For 8 films that contain zirconium, the table shows the density of states near the Fermi level and work function. These were obtained from PW91 calculations in GPAW 26.7.0. The crystal structures had been relaxed with PBE before these calculations.

| crystal | crystal structure | film | DOS within 0.2 eV of the Fermi level (states/eV per atom) | work function (eV) |
|---|---|---|---|---|
| ZrTiSi2(010) | Pmn2_1 | 13.5 Å | 0.56 | 2.720 |
| ZrTa2C3(110) | – | 10 Å, Zr at the surface | 0.33 | 2.963 |
| ZrTiSi4(001) | – | 9 Å, Zr at the surface | 0.62 | 3.462 |
| ZrTiC2(001) | – | 9 Å, Zr at the surface | 0.21 | 3.587 |
| ZrHfZn2(110) | P4mm | 8.7 Å | 0.87 | 3.865 |
| ZrNi(001) | Cmcm | 12.2 Å | 0.85 | 3.916 |
| ZrCdCu2(110) | Heusler | 6.8 Å | 0.86 | 4.093 |
| ZrHfCo4Si4(010) | C2/m | 3.7 Å | 0.86 | 4.606 |

Crystals with a larger work function mostly have a higher density of states near the Fermi level as well. There are exceptions. ZrTiC2(001) and ZrTiSi2(010) go against this tendency. The work function of ZrTiC2(001) is larger, 3.587 eV against 2.720 eV. Yet its density of states near the Fermi level is lower, 0.21 states/eV per atom against 0.56 states/eV per atom.

The work function is largest for ZrHfCo4Si4(010), with 4.606 eV. It is smallest for ZrTiSi2(010), with 2.720 eV. The work function averages 3.256 eV over the 3 crystals that contain titanium. Over the rest it averages 3.889 eV.